This table holds calculated effective hole mass, minimum direct gap and density for 14 crystals of three elements, obtained with PBEsol in VASP.

| crystal | hole mass (mₑ) | minimum direct gap (eV) | density (g/cm³) |
|---|---|---|---|
| CaSi6N8 (Imm2) | 1.51 | 3.48 | 3.0 |
| Y3Si6N11 (P4bm) | 1.55 | 3.03 | 4.1 |
| BiBrO (Pnma) | 1.05 | 2.84 | 7.9 |
| Na3SbO4 (I-43m) | 2.22 | 2.36 | 3.9 |
| TaTl3Se4 (I-43m) | 0.70 | 2.01 | 7.7 |
| Ba3Lu2S6 (I4/mmm) | 0.62 | 1.38 | 5.1 |
| Al4InN5 (R3m) | 0.71 | 1.32 | 4.3 |
| ScIn2N3 (Immm) | 0.43 | 1.31 | 7.2 |
| Cd2PbSe3 (P3m1) | 0.84 | 0.98 | 5.9 |
| MnHO2 (P2_1/c) | 1.68 | 0.87 | 4.5 |
| In3IBr2 (P-6m2) | 0.17 | 0.72 | 4.9 |
| Zn4Te3Se (P3m1) | 0.21 | 0.61 | 5.7 |
| HfRhAs (half-Heusler) | 0.26 | 0.45 | 10.9 |
| MoSO6 (P42_12) | 0.49 | 0.33 | 3.5 |

- On the whole, the minimum direct gap rose with the effective hole mass, though not in every case.
- One exception was MnHO2: its effective hole mass was larger than that of TaTl3Se4 (1.68 mₑ against 0.70 mₑ), yet its minimum direct gap was smaller (0.87 eV against 2.01 eV).
- The mean effective hole mass was 1.36 mₑ for the 4 crystals that contain oxygen, against 0.70 mₑ for the rest.
- Of all entries, the effective hole mass was largest for Na3SbO4 (2.22 mₑ) and smallest for In3IBr2 (0.17 mₑ).